### Elastic constant C33, elastic constant C13, density and minimum optical phonon frequency computed for a set of crystals of four elements

For this entry we calculated the elastic constant C33, elastic constant C13, density and minimum optical phonon frequency of 11 crystals of four elements, using MACE-MPA-0 as implemented in MACE.

| crystal | structure | C33 (GPa) | C13 (GPa) | density (g/cm³) | min. optical phonon at Γ (cm⁻¹) |
|---|---|---|---|---|---|
| FeCoNiPt | P4mm | 265.32 | 171 | 11.942 | 125.84 |
| InCuAgPd3 | P3m1 | 219.04 | 72 | 10.382 | 73.59 |
| SnPbBi2O6 | R-3 | 106.18 | 27 | 8.166 | 51.73 |
| ZrTaNbO6 | P3m1 | 312.27 | 234 | 7.849 | 64.08 |
| Mn3Ga2Fe3C2 | P-4m2 | 304.15 | 75 | 7.356 | 98.23 |
| Zr4Ti2NbN7 | R-3m | 386.50 | 198 | 6.857 | 73.99 |
| ZrSi3Ge2C2 | P3m1 | 231.55 | 71 | 4.731 | 33.59 |
| YSc2Al2P5 | R3m | 167.94 | 58 | 3.496 | 58.92 |
| Al4B4As3P5 | P3m1 | 235.47 | 63 | 3.254 | 39.40 |
| Li2ZnSnS4 | I-4 | 51.69 | 32 | 3.102 | 99.75 |
| CaMnB4C4 | P4/m | 155.64 | 34 | 3.002 | −76.54 |

No crystal in the table has an elastic constant C33 above that of Zr4Ti2NbN7 (386.50 GPa) or below that of Li2ZnSnS4 (51.69 GPa). On the whole, the elastic constant C33 goes up as the elastic constant C13 goes up. Expect some exceptions. Take InCuAgPd3 (elastic constant C13 72 GPa, elastic constant C33 219.04 GPa) and Al4B4As3P5 (elastic constant C13 63 GPa, elastic constant C33 235.47 GPa). The first has the higher elastic constant C13, but its elastic constant C33 is lower, which goes against the trend. The 3 crystals that contain zirconium have a mean elastic constant C33 of 310.11 GPa. The others average 188.18 GPa.

For those new to these tables: negative frequencies are how imaginary modes are written here. Any such mode tells us the structure is not stable as built.